**Density of states near the Fermi level, distance to the site's neighbours and change in volume per atom across point defects in crystals that contain carbon**

This table covers 9 point defects in crystals that contain carbon. It shows density of states near the Fermi level, distance to the site's neighbours and change in volume per atom. These were computed with r2SCAN, using VASP 6.6.1.

| crystal | crystal structure | defect | DOS within 0.4 eV of the Fermi level (states/eV per atom) | mean distance to neighbours (Å) | change in volume (%) |
|---|---|---|---|---|---|
| Si3Ge2C | Imm2 | 16.7% Ga, +1.6% biaxial strain in the (001) plane | 0.189 | 2.25 | 1.7 |
| Ti4WC5 | R-3m | 8.33% Nb | 0.244 | 2.19 | 0.8 |
| HfTiNbC3 | P3m1 | 25% Zr | 0.245 | 2.30 | 0.4 |
| WMo2C3 | P-6m2 | 25% Nb | 0.277 | 2.27 | 1.7 |
| Ta4NbC5 | R-3m | 20% B | 0.305 | 2.27 | 1.6 |
| HfNbAlC | P-3m1 | 12.5% Sc | 0.318 | 2.27 | 0.3 |
| Ti3Nb3Al2C4 | P3m1 | 25% Hg | 0.355 | 3.09 | 1.7 |
| Hf2Ti3CN4 | R-3m | 25% Zr | 0.363 | 2.28 | 0.5 |
| Ti2GeC | P6_3/mmc | 25% Si | 0.509 | 2.65 | 5.1 |

The highest density of states near the Fermi level in the table belongs to Ti2GeC with 25% Si. The lowest belongs to Si3Ge2C with 16.7% Ga. Compare density of states near the Fermi level and distance to the site's neighbours. In most cases, the crystal with the higher density of states near the Fermi level also has the larger distance to the site's neighbours. The tendency does not hold for HfNbAlC with 12.5% Sc and HfTiNbC3 with 25% Zr. The density of states near the Fermi level is 0.318 states/eV per atom for HfNbAlC with 12.5% Sc and 0.245 states/eV per atom for HfTiNbC3 with 25% Zr. The distance to the site's neighbours is 2.27 Å for HfNbAlC with 12.5% Sc and 2.30 Å for HfTiNbC3 with 25% Zr, so smaller for HfNbAlC with 12.5% Sc.